Each row holds one of 9 sulfur-doped crystals, together with its substitution energy and gap between filled and empty levels. The values come from PBEsol calculations run in the unnamed code.

```
crystal     crystal structure                                                              defect  substitution energy (eV)  gap between filled and empty levels (eV)
Cu2ZnSnSe4                I-4                                           S-doped, cell of 40 atoms                     -0.23                                     0.000
Sr3Si2Sb4                C2/c                                           S-doped, cell of 36 atoms                     -1.34                                     0.000
TaP                    I4_1md                                           S-doped, cell of 36 atoms                     -0.17                                     0.000
Al4GaSb5                 Imm2                                           S-doped, cell of 30 atoms                     -0.23                                     0.000
LiCl                     Immm  S-doped, +1.5% biaxial strain in the (110) plane, cell of 54 atoms                      3.35                                     0.244
Zn3Ga2Se6                  R3                                           S-doped, cell of 33 atoms                     -0.30                                     1.202
ZnWO4                    P2/c                                           S-doped, cell of 24 atoms                      3.38                                     2.454
Ca3SiO5                   R3m                                           S-doped, cell of 27 atoms                      3.33                                     3.659
MgAl2O4                  Cmcm                                           S-doped, cell of 70 atoms                      5.80                                     3.739
```

As a tendency, substitution energy and gap between filled and empty levels rise together. Entries with a higher substitution energy generally show a larger gap between filled and empty levels. Not every pair follows this. S-doped TaP has a higher substitution energy than S-doped Zn3Ga2Se6, -0.17 eV against -0.30 eV, yet its gap between filled and empty levels is smaller: 0.000 eV against 1.202 eV. The 3 crystals that contain oxygen have a mean gap between filled and empty levels of 3.284 eV. For the others, the mean is 0.241 eV. For the defects, which are all neutral, energies are given relative to the pure elements as the source and sink of atoms.